Results for crystals of the WC type: density of states near the Fermi level, Fermi velocity and lattice parameter a

Listed here are density of states near the Fermi level, Fermi velocity and lattice parameter a for 10 crystals of the WC type. They were obtained from calculations with VASP at the rev-vdW-DF2 level.

| crystal | DOS within 0.2 eV of the Fermi level (states/eV per atom) | mean Fermi velocity (×10⁵ m/s) | a (Å) |
|---|---|---|---|
| CrN | 0.7 | 3.31 | 2.670 |
| IrRu | 0.9 | 5.44 | 2.726 |
| MoN | 0.6 | 6.20 | 2.860 |
| SnC | 0.5 | 7.91 | 3.333 |
| GeC | 0.4 | 9.70 | 3.063 |
| FeNi | 1.0 | 3.10 | 2.489 |
| BeAl | 0.4 | 11.36 | 2.730 |
| NiMo | 1.0 | 4.39 | 2.676 |
| SiC | 0.3 | 10.65 | 2.864 |
| CoRh | 1.2 | 3.34 | 2.636 |

The largest lattice parameter a in the table belongs to SnC (3.333 Å), the smallest to FeNi (2.489 Å). The Fermi velocity and the lattice parameter a broadly rise together: a higher Fermi velocity usually comes with a larger lattice parameter a. A counterexample is BeAl against SnC: its Fermi velocity is higher (11.36 ×10⁵ m/s against 7.91 ×10⁵ m/s), but its lattice parameter a of 2.730 Å is smaller than the 3.333 Å of SnC. For the 3 crystals in the table that contain carbon, the lattice parameter a averages 3.087 Å. The remaining crystals average 2.684 Å.